We calculated the mean nearest-neighbour distance and surface energy of 11 films that contain oxygen with MACE-MPA-0+D3(BJ), using MACE. The results are given in the table.

```
crystal         crystal structure    film  mean nearest-neighbour distance (Å)  surface energy (J/m²)
ZrTiO4(100)                Pmn2_1   5.8 Å                                1.862                   0.48
SnSiO4(010)                    Pc   5.3 Å                                1.698                   0.68
Sb2O3(001)                   Pccn   5.4 Å                                2.005                   0.79
Ba2LiReO6(110)              Fm-3m   8.6 Å                                2.075                   0.94
TiO2(110)                P4_2/mnm   9.7 Å                                1.895                   0.98
LaLuO3(11-20)                P3m1   3.7 Å                                2.150                   1.31
SiGeO4(010)                  Cmmm  12.3 Å                                1.810                   1.38
GeSnO4(001)                P2_1/c   7.7 Å                                1.891                   1.64
GaInO3(10-11)                 R-3   8.6 Å                                1.939                   1.84
ZrO2(100)                P4_2/nmc   5.4 Å                                2.109                   1.85
Al2O3(0001)                  R-3c  10.8 Å                                1.806                   2.04
```

At 2.04 J/m², the surface energy of Al2O3(0001) is the highest in the set. The surface energy of ZrTiO4(100) is the lowest, at 0.48 J/m². In this set, the surface energy does not follow the mean nearest-neighbour distance in any clear way. SiGeO4(010) and Al2O3(0001) have nearly the same mean nearest-neighbour distance, 1.810 Å and 1.806 Å. Their surface energies differ clearly, 1.38 J/m² against 2.04 J/m².